A survey of change in volume per atom and distance to the site's neighbours in point defects in crystals that contain selenium

The following table gathers calculated values of the change in volume per atom and distance to the site's neighbours for 12 point defects in crystals that contain selenium. All of them come from rev-vdW-DF2 calculations carried out in VASP.

| crystal | crystal structure | defect | change in volume (%) | mean distance to neighbours (Å) |
|---|---|---|---|---|
| PtSn2SeS5 | P3m1 | Fe-doped, cell of 36 atoms | -1.27 | 2.34 |
| Ga2TeSe | P-6m2 | As-doped, cell of 32 atoms | -2.26 | 2.43 |
| InSe | P6_3/mmc | Mn-doped, cell of 32 atoms | -1.11 | 2.53 |
| ZrSe2 | CdI2 type | 25% Ga | -2.64 | 2.65 |
| HfSnSe4 | P-3m1 | Ga-doped, cell of 24 atoms | -2.02 | 2.66 |
| Sn4SeS7 | Cm | 7.14% As | -1.03 | 2.75 |
| Sn4SeS3 | Imm2 | Sb-doped, cell of 24 atoms | -0.41 | 2.76 |
| MoTeSe | Pm | 12.5% Sb | -0.53 | 2.77 |
| WMoTe2Se2 | P3m1 | I-doped, cell of 36 atoms | -0.03 | 2.77 |
| In4Se3S | P3m1 | 16.7% Br | 0.07 | 2.94 |
| NbWSe4 | P-6m2 | 6.25% Bi | 1.53 | 3.03 |
| GeSb2Se4 | R3m | 6.25% I | 2.39 | 3.20 |

There is a general tendency for the distance to the site's neighbours to be larger where the change in volume per atom is larger. A counterexample is provided by Fe-doped PtSn2SeS5 and ZrSe2 with 25% Ga. With a change in volume per atom of -1.27 %, Fe-doped PtSn2SeS5 lies above ZrSe2 with 25% Ga at -2.64 %, but its distance to the site's neighbours, at 2.34 Å, is smaller than the 2.65 Å found for ZrSe2 with 25% Ga.

The pair of Mn-doped InSe and Ga-doped HfSnSe4 also runs against the trend. The change in volume per atom of Mn-doped InSe is larger, at -1.11 % compared with -2.02 % for Ga-doped HfSnSe4, but its distance to the site's neighbours of 2.53 Å is smaller than the 2.66 Å found for Ga-doped HfSnSe4. The distance to the site's neighbours is largest for GeSb2Se4 with 6.25% I (3.20 Å) and smallest for Fe-doped PtSn2SeS5 (2.34 Å).